For 18 crystals of space group Fm-3m, the formation energy, volume per atom and density were calculated with SevenNet-l3i5, using SevenNet, and are given in the following table. The mean atomic mass given in the table is not a result of the calculations but follows directly from the chemical formula.

| crystal | formation energy (eV/atom) | volume per atom (Å³) | mean atomic mass (u) | density (g/cm³) |
|---|---|---|---|---|
| LaMg2NbO6 | -2.03 | 15.858 | 38 | 3.94 |
| Sr2NbAlO6 | -2.95 | 12.237 | 39 | 5.31 |
| MgSc6CdC2 | -0.53 | 19.180 | 43 | 3.73 |
| TaAlGe2O6 | -1.89 | 11.469 | 45 | 6.50 |
| KLaZr2O6 | -3.03 | 14.664 | 46 | 5.17 |
| TiTaGe2O6 | -1.95 | 12.395 | 47 | 6.30 |
| MgCd2TeO6 | -1.24 | 12.305 | 47 | 6.38 |
| Sr2TaAlO6 | -3.07 | 12.153 | 48 | 6.55 |
| LaNbSn2O6 | -1.95 | 16.269 | 57 | 5.77 |
| SrCaHf2O6 | -3.31 | 14.012 | 58 | 6.88 |
| Mn6NiIrN2 | -0.16 | 11.552 | 61 | 8.75 |
| HfRuSn2O6 | -1.64 | 13.257 | 61 | 7.68 |
| YNbPb2O6 | -2.18 | 15.193 | 69 | 7.57 |
| ScTaPb2O6 | -2.35 | 13.811 | 74 | 8.85 |
| ZrHfPb2O6 | -2.46 | 14.634 | 78 | 8.85 |
| SrIrPb2O6 | -1.17 | 15.532 | 79 | 8.45 |
| AlAg3 | -0.04 | 17.263 | 88 | 8.43 |
| AgPb3 | 0.08 | 28.424 | 182 | 10.65 |

- The highest density in the table belongs to AgPb3, with 10.65 g/cm³, and the lowest to MgSc6CdC2, with 3.73 g/cm³.
- The density and the mean atomic mass tend to rise together across the table.
- Of TaAlGe2O6 and LaNbSn2O6, it is TaAlGe2O6 that has the higher density (6.50 g/cm³, against 5.77 g/cm³ for LaNbSn2O6). Its mean atomic mass, however, is lower: 45 u against 57 u.
- That LaNbSn2O6 is less dense than TaAlGe2O6, even with heavier atoms, is explained by the volumes per atom: 16.269 Å³ for LaNbSn2O6 and 11.469 Å³ for TaAlGe2O6.
- A mean density of 4.68 g/cm³ is found for the 3 crystals that contain magnesium, and one of 7.45 g/cm³ for the rest.